Using MACE at the MACE-MPA-0 level, the surface energy and mean nearest-neighbour distance were computed for 12 films with (001) faces, and the table below reports them.

```
crystal	crystal structure	film	surface energy (J/m²)	mean nearest-neighbour distance (Å)
AgCl(001)	rock salt	5.5 Å	0.135	2.773
Mg2ZnO3(001)	I4/mmm	19.0 Å	0.705	2.127
SrZrO3(001)	Pnma	5.8 Å	0.952	2.118
Ni3Si2Ge(001)	Pmmn	9.5 Å	1.645	2.327
Pt2Ir(001)	Immm	12.5 Å	1.982	2.717
AlNiRu(001)	Cmcm	7.5 Å	2.051	2.518
CrCoSi2(001)	P2_1	13.7 Å	2.062	2.321
TiC(001)	rock salt	6.5 Å	2.248	2.120
Hf2Cd(001)	I4/mmm	20.6 Å	2.519	3.078
SiO2(001)	P4_2/mnm	8.1 Å	2.551	1.713
Ti3CN2(001)	Immm	9.0 Å	2.721	2.062
Ir(001)	fcc	11.5 Å	2.850	2.669
```

- Among all entries, Ir(001) shows the highest surface energy and AgCl(001) the lowest surface energy, with values of 2.850 J/m² and 0.135 J/m² respectively.
- The values for surface energy and mean nearest-neighbour distance appear unrelated in this table.
- Although the surface energy of Hf2Cd(001) (2.519 J/m²) is close to that of SiO2(001) (2.551 J/m²), their mean nearest-neighbour distance differs clearly, at 3.078 Å against 1.713 Å.